Crystals of space group Cmcm: band gap, mean nearest-neighbour distance and density

Below are band gap, mean nearest-neighbour distance and density for 13 crystals of space group Cmcm. The values were computed with PBEsol, using Quantum ESPRESSO.

| crystal | band gap (eV) | mean nearest-neighbour distance (Å) | density (g/cm³) |
|---|---|---|---|
| MgCrO4 | 2.350 | 1.71 | 3.2 |
| MgWO4 | 4.667 | 1.83 | 5.7 |
| CaCuO2 | 0.000 | 1.98 | 4.6 |
| MgHf2O5 | 4.863 | 2.02 | 7.3 |
| VGaS4 | 0.398 | 2.18 | 3.4 |
| Sc3Co2Ge3 | 0.000 | 2.49 | 6.1 |
| ScGe | 0.000 | 2.66 | 5.3 |
| HfAl | 0.000 | 2.74 | 9.2 |
| ZrPt | 0.000 | 2.75 | 12.8 |
| YGe | 0.000 | 2.79 | 6.1 |
| Mg2Cd | 0.000 | 3.03 | 4.3 |
| LaGe | 0.000 | 3.10 | 6.2 |
| CaBi2 | 0.000 | 3.25 | 8.5 |

Mean nearest-neighbour distance: maximum 3.25 Å (CaBi2), minimum 1.71 Å (MgCrO4). The table shows a tendency toward a smaller mean nearest-neighbour distance in crystals with a larger band gap.

MgHf2O5 and MgCrO4 depart from this. The band gap of MgHf2O5 is larger (4.863 eV against 2.350 eV), but its mean nearest-neighbour distance is larger (2.02 Å against 1.71 Å). The series ScGe 2.66 Å, YGe 2.79 Å, LaGe 3.10 Å replaces one element by the next below it in its group. The mean nearest-neighbour distance rises at each step.

Band gaps from PBEsol are usually underestimated relative to measurement.